Films with (11-20) faces, ionisation energy and surface energy relative to the bulk and H2

Below are ionisation energy and surface energy relative to the bulk and H2 for 6 films with (11-20) faces. The values were computed with PBEsol, using GPAW.

| crystal | crystal structure | film | ionisation energy (eV) | surface energy against bulk and H2 (J/m²) |
|---|---|---|---|---|
| Si(11-20) | P6_3/mmc | 3.8 Å, H-capped | 5.6 | 0.19 |
| Si2GeSn(11-20) | P3m1 | 8.1 Å, H-capped | 4.7 | 0.22 |
| SiGe2Sn(11-20) | R3m | 6.2 Å, H-capped | 4.7 | 0.27 |
| Ge2Sn(11-20) | P3m1 | 6.3 Å, H-capped | 4.6 | 0.37 |
| SiGe(11-20) | R-3m | 7.9 Å, H-capped | 4.6 | 0.25 |
| Ge(11-20) | P6_3/mmc | 10.0 Å, H-capped | 4.5 | 0.38 |

In most cases, the higher the surface energy relative to the bulk and H2, the lower the ionisation energy. The tendency does not hold for SiGe2Sn(11-20) and SiGe(11-20). Although the surface energy relative to the bulk and H2 of SiGe2Sn(11-20) (0.27 J/m²) is higher than that of SiGe(11-20) (0.25 J/m²), its ionisation energy (4.7 eV) is higher than that of SiGe(11-20) (4.6 eV). Si(11-20) has the highest ionisation energy in the table (5.6 eV), Ge(11-20) the lowest (4.5 eV).